### Lattice parameter a, formation energy and density for a set of crystals of space group P3_121

Calculations with SevenNet-0 in SevenNet 0.13.0 give the lattice parameter a, formation energy and density of the 11 crystals of space group P3_121 listed here. The mean atomic mass follows from the formula alone and does not come from the calculations.

```
crystal  mean atomic mass (u)   a (Å)  formation energy (eV/atom)  density (g/cm³)
AlPO4                   20.33  5.0610                       -2.70            2.450
SiO2                    20.03  5.0203                       -2.84            2.487
BPO4                    17.63  4.5405                       -2.31            2.939
AlAsO4                  27.65  5.1280                       -2.01            3.167
GaPO4                   27.45  5.0190                       -2.16            3.335
AlSbO4                  35.46  5.2991                       -1.93            3.632
GaAsO4                  34.77  5.1077                       -1.51            3.954
GeO2                    34.88  5.0810                       -1.67            4.045
GaSbO4                  42.58  5.2551                       -1.43            4.380
SnO2                    50.24  5.3771                       -1.37            4.721
GaBiO4                  57.12  5.1784                       -1.05            5.896
```

The mean atomic mass generally follows the lattice parameter a. A larger lattice parameter a usually comes with a higher mean atomic mass, though not in every case. AlAsO4 and GeO2 go against this tendency. The lattice parameter a of AlAsO4 is larger (5.1280 Å against 5.0810 Å), while its mean atomic mass is lower: 27.65 u against 34.88 u. The same holds for AlSbO4 and GaBiO4: although AlSbO4 has a larger lattice parameter a, 5.2991 Å compared with 5.1784 Å, its mean atomic mass (35.46 u) is lower than that of GaBiO4 (57.12 u).